## Crystals of space group P-4m2 that contain oxygen: calculated formation energy, density and mean nearest-neighbour distance

Using SevenNet, we computed the formation energy, density and mean nearest-neighbour distance of 9 crystals of space group P-4m2 that contain oxygen at the SevenNet-0 level. The results are listed in the table. The mean atomic mass listed in the table is not a calculated quantity but follows directly from the chemical formula.

| crystal | formation energy (eV/atom) | density (g/cm³) | mean atomic mass (u) | mean nearest-neighbour distance (Å) |
|---|---|---|---|---|
| Si3SnO8 | -2.41 | 2.310 | 28 | 1.64 |
| Si2SnCO8 | -1.79 | 2.485 | 26 | 1.54 |
| Si2GeSnO8 | -2.10 | 2.487 | 31 | 1.65 |
| ZrTiO4 | -3.09 | 5.162 | 34 | 2.01 |
| Zr2HfGeO8 | -2.83 | 6.878 | 47 | 2.03 |
| YTaO4 | -3.06 | 7.961 | 56 | 2.14 |
| YNbO4 | -2.90 | 5.833 | 41 | 2.15 |
| TaAsO4 | -1.82 | 7.757 | 53 | 2.02 |
| Rb3K3Au2O2 | -0.75 | 4.036 | 80 | 2.94 |

A larger mean nearest-neighbour distance is, for most of the crystals, accompanied by a higher mean atomic mass. This trend is not without exceptions. YNbO4 has a larger mean nearest-neighbour distance than TaAsO4 (2.15 Å against 2.02 Å), yet its mean atomic mass is lower (41 u against 53 u).